# A comparison of crystals that contain germanium by effective hole mass, effective electron mass and minimum direct gap

My calculations with PBE in CP2K gave the effective hole mass, effective electron mass and minimum direct gap of the 14 crystals that contain germanium shown in the table.

| crystal | structure | hole mass (mₑ) | electron mass (mₑ) | minimum direct gap (eV) |
|---|---|---|---|---|
| Cs2Ge2I3Br3 | Pmmm | 0.1 | 0.1 | 0.564 |
| Sc2GeTe2S2 | Imm2 | 0.3 | 0.7 | 0.871 |
| SrSiGe2S5 | Cm | 0.7 | 1.6 | 1.133 |
| SiGe4SnN8 | C2/m | 0.8 | 0.2 | 1.239 |
| Hf2GeN4 | I-42d | 0.9 | 0.6 | 1.807 |
| Si3GeSn2N8 | Pm | 1.4 | 0.3 | 2.026 |
| Ge3SnO8 | Cmmm | 1.5 | 0.2 | 0.793 |
| GeSn5O6 | Cm | 1.6 | 0.3 | 1.268 |
| HfTiGe2O8 | Immm | 1.8 | 0.4 | 1.327 |
| TiGeO4 | Pmn2_1 | 1.8 | 0.5 | 1.478 |
| Hf2GeSnO8 | Cmm2 | 1.9 | 0.4 | 2.189 |
| Si2GeSn3N8 | Pm | 2.1 | 0.2 | 1.372 |
| BaSi3GeO9 | P-6c2 | 2.3 | 0.5 | 4.091 |
| ZrHfGe2O8 | Pm | 2.8 | 0.7 | 3.995 |

The minimum direct gap ranges from 0.564 eV for Cs2Ge2I3Br3 to 4.091 eV for BaSi3GeO9. Crystals with a larger effective hole mass mostly have a larger minimum direct gap as well, though this is a tendency and not a strict rule. I noticed at least one case that does not fit. With 1.8 mₑ, the effective hole mass of HfTiGe2O8 is larger than the 1.4 mₑ of Si3GeSn2N8, but the minimum direct gap of HfTiGe2O8 is smaller, at 1.327 eV against 2.026 eV.